Here we list 10 point defects in crystals that contain sulfur together with their distance to the site's neighbours and change in volume per atom. The values are results of PET-OMAD-S calculations that we run in UPET.

| crystal | crystal structure | defect | mean distance to neighbours (Å) | change in volume (%) |
|---|---|---|---|---|
| Cu3SbS4 | I-42m | 16.7% Zn | 2.337 | 2.406 |
| ZnCuS2 | P-4m2 | 12.5% In | 2.460 | 1.839 |
| Zn3SeS2 | Imm2 | Cd-doped, cell of 30 atoms | 2.536 | 1.623 |
| AlAuS2 | P6_3/mmc | 25% Cd | 2.540 | 1.495 |
| CaCu2S2 | P-3m1 | As-doped, cell of 45 atoms | 2.378 | 0.814 |
| PbS2 | I4/mcm | As-doped, cell of 24 atoms | 2.254 | 0.732 |
| Pb2SeS | P4/mmm | Sb-doped, +0.75% biaxial strain in the (001) plane, cell of 32 atoms | 3.051 | 0.551 |
| PbS | rock salt | Sc-doped, cell of 54 atoms | 2.643 | -1.109 |
| Mg2Cd4Se3S3 | P-3m1 | 25% Ag | 2.693 | -1.819 |
| Ge5Te3S2 | Cm | 20% Al | 2.834 | -3.179 |

In most cases, a larger change in volume per atom goes together with a smaller distance to the site's neighbours. Compare ZnCuS2 with 12.5% In with As-doped PbS2: ZnCuS2 with 12.5% In has the larger change in volume per atom, 1.839 % against 0.732 %, while its distance to the site's neighbours of 2.460 Å is larger than the 2.254 Å of As-doped PbS2. The table places Sb-doped Pb2SeS at one end of the distance to the site's neighbours range, with 3.051 Å, and As-doped PbS2 at the other, with 2.254 Å.